Listed here are 8 crystals of three elements together with their maximum atomic spin moment and degree of spin polarisation near the Fermi level, which were computed with LDA using GPAW 26.7.0.

```
crystal           max. spin moment of an atom (μB)  degree of spin polarisation (%)
MnFeCo6 (P4/mmm)                               2.0                            30.09
FeHO2 (Pmn2_1)                                 0.9                            99.66
FeCoB (Ima2)                                   1.7                            31.89
MoSnO4 (Cmmm)                                  1.4                            61.73
MnFe3B2 (Fmm2)                                 0.9                            34.08
VWO5 (Amm2)                                    0.5                            59.61
Co4Ni2Ir (Cm)                                  1.6                            29.81
Fe2NiCu (Cm)                                   2.2                            20.01
```

There is a general tendency for the maximum atomic spin moment to be smaller in crystals whose degree of spin polarisation near the Fermi level is higher. The tendency does not hold for every pair. FeHO2 has the higher degree of spin polarisation near the Fermi level (99.66 % against 59.61 % for VWO5), yet its maximum atomic spin moment of 0.9 μB is larger than that of VWO5, at 0.5 μB. Taken separately, the 3 crystals that contain oxygen average 0.9 μB in maximum atomic spin moment, and the rest average 1.7 μB. The maximum atomic spin moment is largest for Fe2NiCu, at 2.2 μB, and smallest for VWO5, at 0.5 μB.